The following table presents calculated values of the elastic constant C12 and elastic constant C13 for 13 crystals of four elements. The calculations were performed in VASP 6.6.1 with PBEsol.

```
crystal      structure  C12 (GPa)  C13 (GPa)
TiAlCoRh          P4mm     186.09      154.7
Ti2Co2NiSi4       P3m1     147.79      117.1
SrMnTeO6          P312     107.55       61.0
Be2GeSnAs4         I-4      49.83       47.2
Mg2Zn3Se2S3        R3m      47.95       40.4
Be3CdSeS3          R3m      43.88       42.9
Zn4CdTe2Se3        R3m      38.91       34.7
MgGaInSe4          R3m      37.18       30.0
ZnHg2Te2S         P3m1      36.01       33.2
Mg2HgTe2Se        P3m1      32.65       27.0
InCdBiTe           R3m      28.25       23.9
GaIn2Sb2As       I-4m2      22.77       37.9
NaSr2SiI          P4mm       9.46        1.8
```

Among these crystals, the elastic constant C13 is highest for TiAlCoRh (154.7 GPa) and lowest for NaSr2SiI (1.8 GPa). The elastic constant C12 and the elastic constant C13 tend to increase together: crystals with a higher elastic constant C12 mostly show a higher elastic constant C13. Compared with GaIn2Sb2As, MgGaInSe4 has the higher elastic constant C12 (37.18 GPa against 22.77 GPa) and nevertheless the lower elastic constant C13 (30.0 GPa against 37.9 GPa), contrary to the tendency.